For 9 crystals that contain selenium, the mean nearest-neighbour distance, density and formation energy were calculated with PBEsol using VASP. The results are collected in the following table.

| crystal | mean nearest-neighbour distance (Å) | density (g/cm³) | formation energy (eV/atom) |
|---|---|---|---|
| Mg3SeS2 (P3m1) | 2.4646 | 2.5 | -1.34 |
| Zn3SeS2 (P6_3mc) | 2.3399 | 4.6 | -0.75 |
| Zn3Cd2Se2S3 (R3m) | 2.3992 | 5.0 | -0.66 |
| Zn3Pb2SeS4 (R3m) | 2.4399 | 5.5 | -0.53 |
| MnCdSe2 (Cm) | 2.5193 | 5.2 | -0.41 |
| Pt4Te3SeS4 (R3m) | 2.4578 | 7.9 | -0.38 |
| Cd4HgTe4Se (P1) | 2.7307 | 6.2 | -0.36 |
| GeSnSeS (Cm) | 2.6051 | 5.3 | -0.32 |
| Ge4TeSe3 (R3m) | 2.6768 | 5.9 | -0.19 |

Crystals with a larger mean nearest-neighbour distance tend to have a higher formation energy as well, although the relation is not strict. The trend does not hold for all pairs. The mean nearest-neighbour distance of Mg3SeS2 is larger than that of Zn3Cd2Se2S3 (2.4646 Å against 2.3992 Å), but its formation energy is lower (-1.34 eV/atom against -0.66 eV/atom). Of all crystals listed, Cd4HgTe4Se shows the largest mean nearest-neighbour distance (2.7307 Å). At the other end of the range stands Zn3SeS2, with 2.3399 Å. Although the mean nearest-neighbour distance of Mg3SeS2 (2.4646 Å) is close to that of Pt4Te3SeS4 (2.4578 Å), the two differ clearly in formation energy, with -1.34 eV/atom against -0.38 eV/atom.